Table of films that contain tantalum with density of states near the Fermi level and work function

What follows is a table of 6 films that contain tantalum. The density of states near the Fermi level and work function in it were calculated at the WC level with SIESTA. The crystal structures were relaxed beforehand with r2SCAN, not with the method used for these values.

\begin{tabular}{lrrrr}
\hline
crystal & crystal structure & film & DOS within 0.2 eV of the Fermi level (states/eV per atom) & work function (eV) \\
\hline
Ta3CN2(010) & Amm2 & 4.5 Å & 1.0 & 4.342 \\
TiTaRu2(110) & P4/mmm & 4.3 Å & 0.8 & 4.176 \\
TaNbC2(11-20) & R-3m & 4.7 Å & 0.6 & 3.938 \\
TiTaSi2Ge2(100) & C2 & 8.5 Å & 0.6 & 4.245 \\
TaNb2Al9(001) & Immm & 17.2 Å & 0.3 & 4.113 \\
HfTaNbC3(010) & Imm2 & 9.0 Å & 0.2 & 3.443 \\
\hline
\end{tabular}

Density of states near the Fermi level and work function broadly move in the same direction in this set: a higher density of states near the Fermi level tends to come with a larger work function. For TiTaRu2(110) and TiTaSi2Ge2(100), the density of states near the Fermi level is 0.8 states/eV per atom and 0.6 states/eV per atom, and the work function is 4.176 eV and 4.245 eV. Here the crystal with the higher density of states near the Fermi level has the smaller work function, against the tendency. The mean work function is 3.831 eV for the 3 crystals that contain niobium and 4.254 eV for all the others. In this set, Ta3CN2(010) has the largest work function, 4.342 eV, and HfTaNbC3(010) the smallest, 3.443 eV.